### Minimum optical phonon frequency and Young's modulus for crystals that contain caesium

For 15 crystals that contain caesium we calculated the minimum optical phonon frequency and Young's modulus with MACE-MPA-0 in MACE 0.3.16. The values are set out in the following table.

| crystal | min. optical phonon at Γ (cm⁻¹) | Young's modulus (GPa) |
|---|---|---|
| Cs2NbSbO6 (P4/mmm) | -352.4 | 218.1 |
| Cs2TaNbO6 (Fm-3m) | -308.2 | 263.1 |
| CsLiTa2O6 (Fm-3m) | -221.8 | 272.9 |
| Cs2LiGaI6 (P4/mmm) | -95.7 | 10.8 |
| CsSnPbBr5 (Fmmm) | -51.0 | 15.3 |
| Cs4TiSnI12 (R-3m) | 12.7 | 8.5 |
| CsBaBr3 (Pnma) | 15.8 | 14.0 |
| Cs4VBiCl12 (R-3m) | 17.2 | 10.1 |
| Cs2IBr (P4/mmm) | 31.3 | 13.9 |
| Cs2CuAuO2 (C2/m) | 37.4 | 15.6 |
| CsKI2 (P-3m1) | 42.8 | 13.4 |
| CsRbH2 (R-3m) | 44.8 | 22.4 |
| Cs3NbO8 (I-42m) | 49.5 | 32.8 |
| CsPd2O3 (R-3m) | 52.2 | 50.2 |
| CsNbO3 (P4mm) | 74.7 | 52.9 |

At the top of the range for minimum optical phonon frequency is CsNbO3, with 74.7 cm⁻¹. At the bottom is Cs2NbSbO6, with -352.4 cm⁻¹. The Young's modulus shows no clear dependence on the minimum optical phonon frequency in these results. Splitting the table, the 4 crystals that contain niobium give a mean minimum optical phonon frequency of -134.1 cm⁻¹ and the others -10.4 cm⁻¹.

A negative figure in the phonon frequency column marks an imaginary frequency. It follows that the structure is not stable in its present form.